### Computed density of states near the Fermi level and defect formation energy of nitrogen interstitials

Listed are 10 nitrogen interstitials with their density of states near the Fermi level and defect formation energy, all calculated with PBE as implemented in VASP.

```
crystal,crystal structure,defect,DOS within 0.4 eV of the Fermi level (states/eV per atom),defect formation energy (eV)
TiCrMo2B4,Amm2,"N interstitial, cell of 25 atoms",0.5,2.3
Au3Pd,Cu3Au type,"N interstitial, cell of 33 atoms",0.4,3.5
ZrNbC2,R-3m,"N interstitial, cell of 29 atoms",0.3,3.0
ScPt3,Cu3Au type,"N interstitial, cell of 33 atoms",0.5,2.1
Ta5Si3,P6_3/mcm,"N interstitial, cell of 33 atoms",0.5,-3.3
Ti,fcc,"N interstitial, cell of 28 atoms",1.6,-3.8
TiAl6W,C2/m,"N interstitial, cell of 25 atoms",0.4,0.2
VB2,P6/mmm,"N interstitial, cell of 25 atoms",0.4,5.0
CuAu7,Fm-3m,"N interstitial, cell of 33 atoms",0.4,3.2
ZrN,I4/mmm,"N interstitial, −0.75% biaxial strain in the (001) plane, cell of 33 atoms",0.3,6.8
```

- The defect formation energies span -3.8 eV (the N interstitial in Ti) to 6.8 eV (the N interstitial in ZrN).
- Where the defect formation energy is higher, the density of states near the Fermi level is mostly lower.
- The tendency does not hold for the N interstitial in VB2 and the N interstitial in ZrNbC2. With a higher defect formation energy (5.0 eV against 3.0 eV), the N interstitial in VB2 still has a higher density of states near the Fermi level (0.4 states/eV per atom against 0.3 states/eV per atom).
- Averaged over the 3 crystals that contain titanium, the defect formation energy is -0.4 eV, compared with 2.9 eV for the rest.

Defect energies are given for neutral defects, with atoms exchanged with the pure elements.